For 9 crystals that contain arsenic, the electronic permittivity, formation energy and minimum optical phonon frequency were calculated with PBEsol, using VASP 6.6.1, and are given in the following table. Mean atomic masses are included for reference. They are fixed by the formula and are not calculated quantities.

| crystal | structure | electronic relative permittivity | formation energy (eV/atom) | mean atomic mass (u) | min. optical phonon at Γ (cm⁻¹) |
|---|---|---|---|---|---|
| NaAsF6 | Fm-3m | 1.740 | -2.3981 | 26.5 | -42 |
| Cs3As5O9 | P31m | 3.189 | -1.4897 | 54.0 | -29 |
| AgAsF4 | Pmn2_1 | 3.734 | -1.5865 | 43.1 | -210 |
| CsAsBr4 | Cmmm | 4.028 | -0.9524 | 87.9 | -79 |
| HfCdAs2O8 | I-4m2 | 4.122 | -1.8602 | 47.4 | 71 |
| NaHgAs3O6 | R3 | 4.284 | -1.1329 | 49.5 | 54 |
| SrAsH | R3m | 8.087 | -0.7315 | 54.5 | 121 |
| Al3AsP2 | P3m1 | 8.708 | -0.5201 | 36.3 | 74 |
| AlGa2AsP2 | Cm | 10.492 | -0.4205 | 50.5 | 87 |

Crystals with a higher minimum optical phonon frequency tend to have a higher electronic permittivity as well. A counterexample is provided by NaAsF6 and AgAsF4. The minimum optical phonon frequency is -42 cm⁻¹ for NaAsF6 and -210 cm⁻¹ for AgAsF4, so that of NaAsF6 is higher. The electronic permittivity is 1.740 for NaAsF6 and 3.734 for AgAsF4, so that of NaAsF6 is lower. Of all crystals listed, SrAsH has the highest minimum optical phonon frequency (121 cm⁻¹) and AgAsF4 the lowest (-210 cm⁻¹).

A negative entry in the table is to be read as an imaginary frequency. It follows that the corresponding structure does not represent a stable form.